Electron affinity and ionisation energy of films with (100) faces that contain oxygen

We look at the electron affinity and ionisation energy of 9 films with (100) faces that contain oxygen. The numbers are calculated, not measured. The method is PBE, and the program is GPAW 26.7.0. Structure relaxation was done separately, with PBEsol.

```
crystal         crystal structure    film  electron affinity (eV)  ionisation energy (eV)
ZrO2(100)                P4_2/nmc   5.4 Å                     2.1                     4.7
Y2Si3N4O3(100)            P-42_1m   7.6 Å                     3.0                     4.4
HfTiO4(100)                 I-4m2   5.8 Å                     4.0                     6.6
TiGeO4(100)                Pmn2_1   8.7 Å                     4.2                     6.4
CdSO4(100)                 Pmn2_1  13.0 Å                     4.5                     7.5
GaPO4(100)                    I-4   9.9 Å                     4.8                     8.1
SnSiO4(100)               P-42_1m   6.7 Å                     5.6                     7.5
PbO2(100)                    Pbcn   7.6 Å                     7.1                     7.5
GeSnO4(100)                  Cmmm  12.9 Å                     7.2                     7.8
```

Crystals with a higher ionisation energy mostly have a larger electron affinity as well. This is a tendency, not a strict rule. One exception is GaPO4(100) against PbO2(100). GaPO4(100) has the higher ionisation energy (8.1 eV against 7.5 eV). Yet its electron affinity is smaller: 4.8 eV against 7.1 eV.